### Crystals that contain tin compared by minimum direct gaps

We calculated the minimum direct gaps of 12 crystals that contain tin with HSE03 in VASP 6.6.1, and the table summarizes the results. Structural relaxation was done beforehand with PBEsol. The mean atomic mass is included for reference. It is fixed by the formula, not computed.

| crystal | mean atomic mass (u) | minimum direct gap (eV) |
|---|---|---|
| SiGeSn2O8 (Cmm2) | 38.84 | 3.1 |
| K2SnAs2S6 (P-3) | 49.01 | 2.3 |
| TiSnS4 (I-4) | 49.14 | 2.1 |
| SnO2 (P1) | 50.24 | 3.8 |
| AlSnBrN2 (I-4m2) | 50.72 | 1.4 |
| Si3Ge2Sn (P3m1) | 58.04 | 0.5 |
| HfSnO4 (I4_1/amd) | 60.20 | 3.9 |
| BaSnS3 (P6_3/mmc) | 70.44 | 1.1 |
| Ge2SnTe2Se (Cm) | 99.69 | 0.4 |
| Ge2SnTe3 (Cm) | 107.80 | 0.5 |
| GeSnTe2 (Cm) | 111.63 | 0.4 |
| SnPb4TeS4 (R3m) | 120.33 | 0.5 |

The minimum direct gap and the mean atomic mass tend to move in opposite directions here: a larger minimum direct gap usually comes with a lower mean atomic mass. HfSnO4 and TiSnS4 go against this trend. HfSnO4 has the larger minimum direct gap of the two (3.9 eV against 2.1 eV), yet its mean atomic mass (60.20 u) is higher than that of TiSnS4 (49.14 u). The 3 crystals that contain oxygen have a mean minimum direct gap of 3.6 eV, compared with 1.0 eV for the others.